# Computed outward shift of the neighbours and maximum shift of a host atom of selected oxygen vacancies in crystals that contain oxygen

Listed are 6 oxygen vacancies in crystals that contain oxygen together with their outward shift of the neighbours and maximum shift of a host atom. The values were calculated in UPET 0.3.1 with PET-OMat-S.

```
crystal,crystal structure,defect,mean outward shift of neighbours (Å),max. shift of a host atom (Å)
SiGeSn2O8,Cmm2,"O vacancy (site 2 of 4), cell of 23 atoms",0.237,0.635
MoPbO4,I4_1/a,"O vacancy, cell of 23 atoms",0.176,0.802
LiCoO2,R-3m,"O vacancy, cell of 27 atoms",0.106,0.210
LaTaO4,P2_1/c,"O vacancy (site 4 of 4), cell of 23 atoms",0.015,0.159
MgGeO3,Cmcm,"O vacancy (4-fold site), cell of 29 atoms",0.014,0.397
InGaZnO4,R3m,"O vacancy (next to 3 Ga), cell of 27 atoms",-0.095,0.098
```

In general, a larger maximum shift of a host atom goes together with a larger outward shift of the neighbours in this set, although the relation is not strict. The tendency does not hold for the O vacancy in MoPbO4 and the O vacancy in SiGeSn2O8. With a maximum shift of a host atom of 0.802 Å, the O vacancy in MoPbO4 exceeds the O vacancy in SiGeSn2O8 (0.635 Å) in this respect, but its outward shift of the neighbours of 0.176 Å is smaller than that of the O vacancy in SiGeSn2O8, which is 0.237 Å. The largest outward shift of the neighbours in the table belongs to the O vacancy in SiGeSn2O8 (0.237 Å), the smallest to the O vacancy in InGaZnO4 (-0.095 Å).